Here I collect 7 ruthenium-doped crystals together with their maximum atomic spin moment, density of states near the Fermi level and change in volume per atom. All values come from my own PBEsol calculations in the unnamed plane-wave code.

| crystal | crystal structure | defect | max. spin moment of an atom (μB) | DOS within 0.4 eV of the Fermi level (states/eV per atom) | change in volume (%) |
|---|---|---|---|---|---|
| NbV3O8 | C2/m | Ru-doped, cell of 48 atoms | 1.0 | 0.47 | -1.14 |
| CrIr3 | Cu3Au type | Ru-doped, cell of 32 atoms | 1.6 | 0.77 | -0.17 |
| CoRh | WC type | Ru-doped, cell of 36 atoms | 2.0 | 1.25 | 0.44 |
| Sc5Co4Ni | P4/mmm | Ru-doped, cell of 40 atoms | 0.5 | 0.56 | 0.44 |
| FePd3 | Cu3Au type | Ru-doped, cell of 32 atoms | 3.4 | 1.06 | 0.54 |
| CoCuAg | P3m1 | Ru-doped, cell of 27 atoms | 1.7 | 0.86 | 0.85 |
| Fe | bcc | Ru-doped, cell of 32 atoms | 2.3 | 0.94 | 1.35 |

On the whole, crystals with a larger maximum atomic spin moment also have a higher density of states near the Fermi level, though the rule is not strict. Not every pair fits. For Ru-doped NbV3O8 and Ru-doped Sc5Co4Ni the maximum atomic spin moment is 1.0 μB and 0.5 μB, the density of states near the Fermi level 0.47 states/eV per atom and 0.56 states/eV per atom, so Ru-doped NbV3O8 has the lower density of states near the Fermi level in spite of its larger maximum atomic spin moment. At one end of the range in maximum atomic spin moment stands Ru-doped FePd3 with 3.4 μB, at the other Ru-doped Sc5Co4Ni with 0.5 μB.